This table brings together 8 crystals that contain sulfur and their maximum atomic spin moments. The numbers come from PBE calculations run in GPAW 26.7.0. The atomic positions and cell shapes were relaxed in advance, using PBE+D3(BJ). The mean atomic mass is fixed by the formula, so it is not a calculated result like the rest.

```
crystal   structure  max. spin moment of an atom (μB)  mean atomic mass (u)
ReWTe2S2         Pm                               0.0                114.89
VW3Se4S4       P3m1                               0.7                 87.22
VPt3S8         P2/m                               1.2                 74.39
VSnSe3S          Cm                               0.7                 73.10
VMoSe2S2       P3m1                               0.7                 61.49
HfVS4         P-3m1                               1.1                 59.61
Ti3ReS8       P-6m2                               0.0                 48.86
VMoS4         P-3m1                               0.6                 45.86
```

Knowing the maximum atomic spin moment of a crystal here tells you little about its mean atomic mass.